# Volume per atom, density and effective electron mass across crystals that contain tantalum

The table below lists the volume per atom, density and effective electron mass of 11 crystals that contain tantalum, all calculated with r2SCAN+D3(BJ) in the unnamed code.

| crystal | structure | volume per atom (Å³) | density (g/cm³) | electron mass (mₑ) |
|---|---|---|---|---|
| Sc2TaVO8 | I-4 | 10.6 | 5.9 | 3.4 |
| Na2TaNbO6 | R3 | 12.6 | 5.5 | 2.8 |
| Li4TaNb2BiO12 | R3 | 10.6 | 6.2 | 2.4 |
| TaBr3O | C2/m | 24.7 | 5.9 | 2.0 |
| LiTaO2 | P6_3/mmc | 9.3 | 9.8 | 1.6 |
| ScZrTaO6 | P4_2nm | 12.1 | 6.3 | 1.5 |
| TaCu3Se4 | P-43m | 22.0 | 6.5 | 1.0 |
| Sr2ScTaO6 | C2/c | 13.0 | 6.4 | 0.7 |
| Ta3SbO10 | Pmm2 | 13.7 | 7.2 | 0.6 |
| TaAgO3 | Fd-3m | 14.0 | 8.0 | 0.4 |
| KLiTa2O6 | Fm-3m | 12.4 | 6.8 | 0.4 |

The density runs from 5.5 g/cm³ for Na2TaNbO6 up to 9.8 g/cm³ for LiTaO2. There is a rough inverse trend. A higher density usually comes with a smaller effective electron mass. Compare LiTaO2 and Sr2ScTaO6: LiTaO2 has a density of 9.8 g/cm³ and Sr2ScTaO6 one of 6.4 g/cm³, so LiTaO2 has the higher density. Its effective electron mass is larger, though: 1.6 mₑ for LiTaO2, 0.7 mₑ for Sr2ScTaO6.